For 9 crystals with the cubic Laves structure, the maximum zone-centre phonon frequency without LO shift, minimum optical phonon frequency and lattice parameter a were calculated with PET-MAD-S 1.6 using UPET 0.3.1. The results are given below.

| crystal | max. phonon at Γ, no LO shift (cm⁻¹) | min. optical phonon at Γ (cm⁻¹) | a (Å) |
|---|---|---|---|
| HfV2 | 139.80 | −53.5 | 7.320 |
| SrIr2 | 169.51 | −31.3 | 7.709 |
| LaAl2 | 262.47 | 84.1 | 8.157 |
| HfNi2 | 339.53 | 96.4 | 6.861 |
| TaZn2 | 331.87 | 106.7 | 7.037 |
| ScNi2 | 330.63 | 122.6 | 6.852 |
| SrAl2 | 265.84 | 136.3 | 8.270 |
| YAl2 | 362.89 | 144.8 | 7.866 |
| ScAl2 | 465.63 | 195.4 | 7.533 |

Crystals with a higher minimum optical phonon frequency tend to have a higher maximum zone-centre phonon frequency without LO shift. SrAl2 and HfNi2 run against this tendency: SrAl2 has the higher minimum optical phonon frequency (136.3 cm⁻¹ against 96.4 cm⁻¹), yet its maximum zone-centre phonon frequency without LO shift is lower (265.84 cm⁻¹ against 339.53 cm⁻¹). At 195.4 cm⁻¹, the minimum optical phonon frequency of ScAl2 is the highest in the set. That of HfV2, −53.5 cm⁻¹, is the lowest. Moving down the group in the series ScAl2 195.4 cm⁻¹, YAl2 144.8 cm⁻¹, LaAl2 84.1 cm⁻¹, the minimum optical phonon frequency drops at each step. Averaged over the 4 crystals that contain aluminium, the minimum optical phonon frequency is 140.2 cm⁻¹, against 48.2 cm⁻¹ for the rest. Imaginary phonon frequencies appear in the table as negative values. Their presence means that the structure is not stable in this form.